Computed maximum atomic spin moments for a set of crystals that contain manganese

We calculated the maximum atomic spin moments of 9 crystals that contain manganese at the PBE level with GPAW. The values are listed in the table below. We note that the mean atomic mass follows from the composition and was not computed.

| crystal | structure | mean atomic mass (u) | max. spin moment of an atom (μB) |
|---|---|---|---|
| MnSnAs2O8 | C2/m | 38 | 4.329 |
| MnSe | wurtzite | 67 | 4.292 |
| MnCu2SnSe4 | Pmm2 | 77 | 3.992 |
| Mn4Te3Se | P-6m2 | 85 | 3.931 |
| Ta4MnS8 | P6_3/mmc | 80 | 3.781 |
| MgMnTeO | Pm | 56 | 3.695 |
| Mn3Ga4Ni9 | P4/mmm | 61 | 3.277 |
| Mn6Cd2CN | P4/mmm | 58 | 3.053 |
| Mn3Ga2Co6Sb | P-3m1 | 65 | 2.988 |

Across the table, the maximum atomic spin moment is largest for MnSnAs2O8 (4.329 μB) and smallest for Mn3Ga2Co6Sb (2.988 μB). Within this set, the mean atomic mass shows no systematic dependence on the maximum atomic spin moment.

The mean maximum atomic spin moment is 4.072 μB for the 3 crystals that contain selenium and 3.521 μB for those that do not. Although the maximum atomic spin moment is nearly identical for MnSnAs2O8 (4.329 μB) and MnSe (4.292 μB), their mean atomic masses differ markedly, at 38 u and 67 u.